# Crystals that contain nickel: density of states near the Fermi level and maximum atomic spin moment

Each row is one of 10 crystals that contain nickel. The columns give density of states near the Fermi level and maximum atomic spin moment. Every value was calculated with WC, using SIESTA. These calculations start from structures relaxed with PBEsol.

\begin{tabular}{lrrr}
\hline
crystal & structure & DOS within 0.2 eV of the Fermi level (states/eV per atom) & max. spin moment of an atom (μB) \\
\hline
MnFeNi3Pd3 & Pmmm & 0.664 & 3.828 \\
MnNi & CsCl type & 0.752 & 3.423 \\
Fe3Ni2Pd & C2/m & 0.808 & 2.797 \\
FeNi & R-3m & 1.065 & 2.637 \\
FeCoNi & I4mm & 1.077 & 2.560 \\
Fe4Ni & Fmmm & 1.035 & 2.431 \\
Sr2CoNiO6 & P4/mmm & 0.793 & 1.860 \\
Co4NiPd3 & Amm2 & 1.014 & 1.824 \\
Ni3Pd4 & R-3m & 1.613 & 0.892 \\
NiPd & C2/m & 1.510 & 0.814 \\
\hline
\end{tabular}

Sorting by density of states near the Fermi level roughly reverses the order by maximum atomic spin moment. The crystals with a higher density of states near the Fermi level mostly show a smaller maximum atomic spin moment. FeNi goes against this trend. Its density of states near the Fermi level is higher than that of Sr2CoNiO6, 1.065 states/eV per atom against 0.793 states/eV per atom. Yet its maximum atomic spin moment is larger, 2.637 μB against 1.860 μB. For density of states near the Fermi level, Ni3Pd4 leads with 1.613 states/eV per atom. MnFeNi3Pd3 comes last with 0.664 states/eV per atom.